### Computed band gap and mean nearest-neighbour distance for sheets that contain tellurium

The table below lists the band gap and mean nearest-neighbour distance of 11 sheets that contain tellurium, all calculated with PBEsol in GPAW 26.7.0.

```
crystal	band gap (eV)	mean nearest-neighbour distance (Å)
SbTe2	0.000	2.97
Hf4Te5Se3	0.000	2.74
NaGaTeSe	0.000	2.73
WMo2Te6	1.167	2.70
GeSnTeSe	0.608	2.67
GeTeSe	0.000	2.64
Ge2Sn2Te3SeS4	0.000	2.58
Ge4TeSe2S	0.796	2.51
Ge2TeS	0.667	2.50
Mo2TeSe2S	1.395	2.48
W2MoTeSe3S2	1.621	2.48
```

Taken separately, the 3 crystals that contain molybdenum average 1.394 eV in band gap, and the rest average 0.259 eV. There is a general tendency for the mean nearest-neighbour distance to be smaller in crystals whose band gap is larger. This is not without exceptions. WMo2Te6, whose band gap of 1.167 eV is larger than that of Ge2Sn2Te3SeS4 (0.000 eV), has a mean nearest-neighbour distance of 2.70 Å, which is larger than the 2.58 Å of Ge2Sn2Te3SeS4.